What follows is a table of mean nearest-neighbour distance and surface energy for 18 films that contain indium, all of it calculated with SevenNet-l3i5 in SevenNet.

\begin{tabular}{lrrrr}
\hline
crystal & crystal structure & film & mean nearest-neighbour distance (Å) & surface energy (J/m²) \\
\hline
InTe(101) & I4/mcm & 8.3 Å & 2.9229 & 0.3 \\
In3Sb2As(11-20) & P3m1 & 9.0 Å & 2.7750 & 0.3 \\
Ga4InSb5(11-20) & R3m & 4.5 Å & 2.6661 & 0.3 \\
InAs(10-10) & wurtzite & 7.5 Å & 2.6299 & 0.4 \\
In2S3(0001) & R-3c & 11.7 Å & 2.5858 & 0.0 \\
InNi2Bi(100) & Pmn2\_1 & 6.1 Å & 2.5780 & 0.9 \\
InTlP2(11-20) & R3m & 10.7 Å & 2.5779 & 0.4 \\
AlInSbAs(11-20) & R3m & 4.4 Å & 2.5733 & 0.4 \\
AlInSbP(11-20) & R3m & 8.6 Å & 2.4896 & 0.5 \\
Ga4InAs5(100) & Imm2 & 6.2 Å & 2.4819 & 0.5 \\
Zr2InC(10-10) & P6\_3/mmc & 8.7 Å & 2.4708 & 1.5 \\
InN(001) & rock salt & 9.3 Å & 2.3159 & 0.6 \\
In2PN(110) & Pmc2\_1 & 16.6 Å & 2.2531 & 0.6 \\
YScInN3(11-20) & P3m1 & 6.7 Å & 2.1624 & 1.7 \\
GaInSbN(11-20) & R3m & 3.9 Å & 2.0958 & 0.2 \\
In2O3(0001) & R-3c & 7.4 Å & 2.0870 & 0.9 \\
LiInO2(110) & I4\_1/amd & 7.7 Å & 2.0590 & 1.4 \\
GaInO3(0001) & R-3 & 19.1 Å & 2.0092 & 1.0 \\
\hline
\end{tabular}

The mean nearest-neighbour distances range from 2.0092 Å for GaInO3(0001) up to 2.9229 Å for InTe(101). The mean nearest-neighbour distance and the surface energy largely move against each other: the larger the one, the lower the other, as a rule. The rule does not hold for InNi2Bi(100) compared with GaInSbN(11-20). Its mean nearest-neighbour distance is larger (2.5780 Å versus 2.0958 Å), but its surface energy is higher (0.9 J/m² versus 0.2 J/m²). For Ga4InAs5(100) and Zr2InC(10-10), the mean nearest-neighbour distances of 2.4819 Å and 2.4708 Å are practically the same, while the surface energies of 0.5 J/m² and 1.5 J/m² differ clearly.